**A survey of lattice parameter a and maximum zone-centre phonon frequency without LO shift in crystals of space group P6/mmm that contain carbon**

For 6 crystals of space group P6/mmm that contain carbon we collect here the lattice parameter a and maximum zone-centre phonon frequency without LO shift, obtained from calculations with PBE in the unnamed plane-wave code.

```
crystal,a (Å),"max. phonon at Γ, no LO shift (cm⁻¹)"
LiHgC12,4.2968,1386.51
LiMgC12,4.3524,1441.07
LiAgC12,4.2865,1440.92
LiCdC12,4.2960,1387.76
LiZnC12,4.2963,1387.44
LiInC12,4.2912,1397.65
```

Knowing the maximum zone-centre phonon frequency without LO shift of a crystal here tells us little about its lattice parameter a, since the two do not appear to be related in any clear way. The maximum zone-centre phonon frequency without LO shift spans a range from 1386.51 cm⁻¹ for LiHgC12 to 1441.07 cm⁻¹ for LiMgC12.